Density, volume per atom and formation energy of crystals of space group Amm2

We calculated the density, volume per atom and formation energy of 8 crystals of space group Amm2 with r2SCAN, running the calculations in VASP 6.6.1. The table gathers the results. The mean atomic mass was not calculated in the usual sense. You can get it from the formula alone.

```
crystal	mean atomic mass (u)	density (g/cm³)	volume per atom (Å³)	formation energy (eV/atom)
KScZr2O6	36.2	4.3	14.12	-3.3495
ZnGeO3	37.2	4.3	14.27	-1.7129
Nb2CN	53.0	7.9	11.18	-0.8536
Hf3Nb5C2N6	69.3	10.2	11.24	-1.3868
HfWSi4	79.1	8.8	14.98	-0.1576
Hf3Ti3Si4	79.1	8.0	16.52	-0.7867
In2Cu3Bi	104.9	8.9	19.66	0.1730
GePb4C3	117.2	8.9	21.94	1.2264
```

The 3 crystals that contain carbon have a mean density of 9.0 g/cm³. For the others the mean is 6.9 g/cm³. As a rough rule, crystals with a higher mean atomic mass also tend to have a higher density. The trend breaks for HfWSi4 and Hf3Nb5C2N6: HfWSi4 has a higher mean atomic mass (79.1 u, against 69.3 u for Hf3Nb5C2N6), but the density of HfWSi4 is lower, at 8.8 g/cm³ against 10.2 g/cm³. Why is HfWSi4 less dense than Hf3Nb5C2N6 when its atoms are heavier? The answer is space: each atom in HfWSi4 occupies 14.98 Å³, while in Hf3Nb5C2N6 it occupies 11.24 Å³.